I ran PBE calculations in VASP for 11 crystals that contain vanadium. The table gives their maximum atomic spin moments. The structures were not relaxed with the method used here. That step was done with PBEsol. Unlike the other columns, the mean atomic mass is fixed by the formula.

<table>
<tr><th>crystal</th><th>structure</th><th>mean atomic mass (u)</th><th>max. spin moment of an atom (μB)</th></tr>
<tr><td>LuVCd</td><td>Fmm2</td><td>112.77</td><td>2.386</td></tr>
<tr><td>HfVSe4</td><td>R-3m</td><td>90.89</td><td>1.838</td></tr>
<tr><td>CsVBr3</td><td>P6_3/mmc</td><td>84.71</td><td>2.596</td></tr>
<tr><td>ZrVSe4</td><td>Pc</td><td>76.34</td><td>1.282</td></tr>
<tr><td>Rb2VAsP</td><td>Immm</td><td>65.55</td><td>1.768</td></tr>
<tr><td>Zr4TaV3C4N4</td><td>P3m1</td><td>50.17</td><td>0.345</td></tr>
<tr><td>HfVO4</td><td>P-42_1m</td><td>48.90</td><td>1.016</td></tr>
<tr><td>Ti2TaVS8</td><td>Cmm2</td><td>48.68</td><td>1.050</td></tr>
<tr><td>ZrVCN</td><td>P3m1</td><td>42.05</td><td>0.333</td></tr>
<tr><td>CaVCl5</td><td>C2/c</td><td>38.32</td><td>1.826</td></tr>
<tr><td>TiVO4</td><td>Pc</td><td>27.13</td><td>0.942</td></tr>
</table>

- The largest maximum atomic spin moment belongs to CsVBr3, with 2.596 μB. The smallest belongs to ZrVCN, with 0.333 μB.
- Crystals with a higher mean atomic mass mostly have a larger maximum atomic spin moment as well. It is a tendency, not a strict rule.
- Zr4TaV3C4N4 and CaVCl5 go against this. Zr4TaV3C4N4 has the higher mean atomic mass, 50.17 u against 38.32 u. Yet its maximum atomic spin moment is smaller, 0.345 μB against 1.826 μB.